## Maximum zone-centre phonon frequency without LO shift and minimum optical phonon frequency of crystals of space group P3m1 that contain carbon

We calculated the maximum zone-centre phonon frequency without LO shift and minimum optical phonon frequency of 9 crystals of space group P3m1 that contain carbon with PET-OMat-S, running the calculations in UPET 0.3.1. The table gathers the results.

```
crystal      max. phonon at Γ, no LO shift (cm⁻¹)  min. optical phonon at Γ (cm⁻¹)
HfC                                         945.1                             −162
TiV3SnC3                                    592.8                              −90
Ti2Ta3Sn2C3                                 663.0                              −48
TaGaGeC                                     814.6                              −57
Si5Ge3C4                                    819.0                               24
NbSi7C8                                     886.8                              −52
TiRuCN                                      685.3                              −78
Zr5TaC4                                     586.8                              −39
TaVCN                                       704.1                              195
```

Of all the crystals listed, TaVCN has the highest minimum optical phonon frequency and HfC the lowest minimum optical phonon frequency, with 195 cm⁻¹ and −162 cm⁻¹. For maximum zone-centre phonon frequency without LO shift and minimum optical phonon frequency, this table shows no clear relation.

Look first for negative entries among the phonon frequencies. Each one stands for an imaginary frequency, which shows that this form of the structure is not stable.